We report the volume per atom and elastic constant C11 of 10 crystals of space group R3m. All values were computed with SevenNet-0 in SevenNet.

| crystal | volume per atom (Å³) | C11 (GPa) |
|---|---|---|
| Ga2In3Sb2As3 | 29.79 | 62 |
| Li2Mg2PN | 13.92 | 128 |
| La2PdPtBi2 | 28.28 | 99 |
| Ti2TaCo8W | 12.33 | 301 |
| CuBiSe2 | 27.99 | 44 |
| Al3GaCd4As4S4 | 24.47 | 80 |
| LiGaS2 | 20.73 | 63 |
| MgZnSe2 | 25.28 | 81 |
| Rb2Ba3Sr3 | 63.51 | 31 |
| HfTiPb2O6 | 13.66 | 219 |

The elastic constant C11 reaches its maximum of 301 GPa for Ti2TaCo8W. Its minimum, 31 GPa, belongs to Rb2Ba3Sr3. A larger volume per atom usually goes with a lower elastic constant C11 in this set. La2PdPtBi2 and LiGaS2 run against this trend. La2PdPtBi2 has the larger volume per atom (28.28 Å³ against 20.73 Å³). Yet its elastic constant C11 is higher (99 GPa against 63 GPa).